Listed here are 11 crystals that contain scandium with their effective hole mass and band gap. These are calculated values, obtained with PBEsol in SIESTA, not measurements. The crystal structures were relaxed beforehand with LDA, a different method from the one used for the values here. Not all crystals in this list are known to be makeable, and calculations like these cannot settle that. Some exist only on paper.

| crystal | structure | hole mass (mₑ) | band gap (eV) |
|---|---|---|---|
| Sc3PO7 | R3m | 2.92 | 4.71 |
| LaY2ScSi4O14 | C2 | 2.42 | 4.69 |
| Sc2GaPO7 | Cm | 2.67 | 4.59 |
| YScTa2O8 | P2 | 1.83 | 4.01 |
| ScTaSi2O8 | I-4m2 | 2.23 | 3.65 |
| LaYSc2O6 | Cm | 1.80 | 3.18 |
| Sc2GaInO6 | P-3m1 | 0.69 | 2.28 |
| ScInN2 | P3m1 | 0.52 | 1.23 |
| Sc3AlInN5 | R3m | 0.59 | 0.79 |
| Y2ScInN4 | R-3m | 0.54 | 0.70 |
| Y6ScInN8 | C2/m | 0.49 | 0.38 |

- The band gap ranges from 0.38 eV for Y6ScInN8 to 4.71 eV for Sc3PO7.
- As a rule, crystals with a larger band gap also have a larger effective hole mass, though the tendency is not strict.
- Compare LaY2ScSi4O14 with Sc2GaPO7: the band gap of LaY2ScSi4O14 is larger (4.69 eV against 4.59 eV), while its effective hole mass is smaller (2.42 mₑ against 2.67 mₑ). This runs against the tendency.
- Of the crystals listed, 7 contain oxygen. Their mean band gap is 3.87 eV, while that of the others is 0.78 eV.